All values of band gap, mean nearest-neighbour distance and surface energy in the table refer to 11 films with (11-20) faces and were computed with Quantum ESPRESSO 7.5 at the PBEsol level.

```
crystal           crystal structure    film  band gap (eV)  mean nearest-neighbour distance (Å)  surface energy (J/m²)
TiW2(11-20)               CdI2 type   6.7 Å          0.000                               2.6541                   3.01
MgSe(11-20)                wurtzite  10.5 Å          2.765                               2.5272                   0.47
GaTlAsP(11-20)                 P3m1   6.1 Å          0.438                               2.4440                   0.42
Al2Ni(11-20)              CdI2 type   7.0 Å          0.000                               2.3887                   1.58
Co2PBr(11-20)                 P-6m2   9.6 Å          0.000                               2.2112                   0.78
TaNbC2(11-20)                  R-3m   7.9 Å          0.000                               2.1395                   3.58
ZrRuN2(11-20)                  R-3m   9.9 Å          0.000                               2.1105                   3.07
TaVN2(11-20)                  P-6m2   8.5 Å          0.000                               2.0317                   3.30
TiSiGeC(11-20)                 P3m1   5.4 Å          0.501                               2.0103                   1.31
La2ScAlO6(11-20)                R-3  11.1 Å          3.782                               2.0010                   1.17
ZnCdO2(11-20)                  P3m1  10.1 Å          0.651                               1.9844                   0.72
```

A lower surface energy is mostly found in crystals whose band gap is larger. For La2ScAlO6(11-20) and GaTlAsP(11-20) the tendency does not hold. With 3.782 eV, the band gap of La2ScAlO6(11-20) is larger than the 0.438 eV of GaTlAsP(11-20), yet its surface energy, 1.17 J/m², is higher than 0.42 J/m². Another case of this kind is TiSiGeC(11-20), whose band gap of 0.501 eV exceeds the 0.000 eV of Co2PBr(11-20), yet whose surface energy of 1.31 J/m² is higher than the corresponding 0.78 J/m².